**Computed longitudinal speed of sound, Poisson's ratio and shear modulus of crystals that contain sulfur**

Below are longitudinal speed of sound, Poisson's ratio and shear modulus of 16 crystals that contain sulfur, calculated with SevenNet-l3i5+D3(BJ) using SevenNet.

| crystal | structure | longitudinal speed of sound (km/s) | Poisson's ratio | shear modulus (GPa) |
|---|---|---|---|---|
| Sr4SeS3 | Pm-3m | 4.7 | 0.274 | 26.9 |
| Li2YBiS4 | C2/m | 4.4 | 0.276 | 27.0 |
| RbHf2AlSO5 | Pmmm | 6.1 | 0.276 | 69.2 |
| RbHf2AlS6 | P4/mmm | 5.0 | 0.296 | 31.9 |
| RbHf2AlS4O2 | Cmmm | 5.4 | 0.297 | 43.2 |
| RbHf2AlS5O | Amm2 | 5.0 | 0.302 | 33.5 |
| Cs2CdSeSO6 | R3m | 3.5 | 0.305 | 16.2 |
| LiGaSeS | I2_12_12_1 | 4.2 | 0.317 | 18.0 |
| HfS2 | Pa-3 | 4.8 | 0.344 | 36.9 |
| Hg3BiSbS2Cl8 | Cm | 2.8 | 0.351 | 9.4 |
| Mg2Zn6TeSeS6 | Cm | 4.8 | 0.356 | 20.6 |
| MgS | P6_3mc | 6.4 | 0.361 | 18.5 |
| Mg7ZnTeSeS6 | Cm | 5.2 | 0.369 | 16.1 |
| Mg3ZnCd2Se3S3 | P31m | 4.4 | 0.374 | 15.2 |
| Zn2AlAgS2O2 | Fmm2 | 4.8 | 0.376 | 21.9 |
| Cd3Hg3Se5S | P3m1 | 3.1 | 0.397 | 11.1 |

On the whole, shear modulus runs against Poisson's ratio: where the Poisson's ratio is higher, the shear modulus tends to be lower. Zn2AlAgS2O2 and Hg3BiSbS2Cl8 go against this: Zn2AlAgS2O2 has the higher Poisson's ratio of the two (0.376 against 0.351), yet its shear modulus is higher, 21.9 GPa against 9.4 GPa. At the top of the range in Poisson's ratio stands Cd3Hg3Se5S with 0.397. At the bottom stands Sr4SeS3 with 0.274. Sr4SeS3 and RbHf2AlSO5 have nearly the same Poisson's ratio, 0.274 and 0.276, but clearly different shear moduli, 26.9 GPa and 69.2 GPa.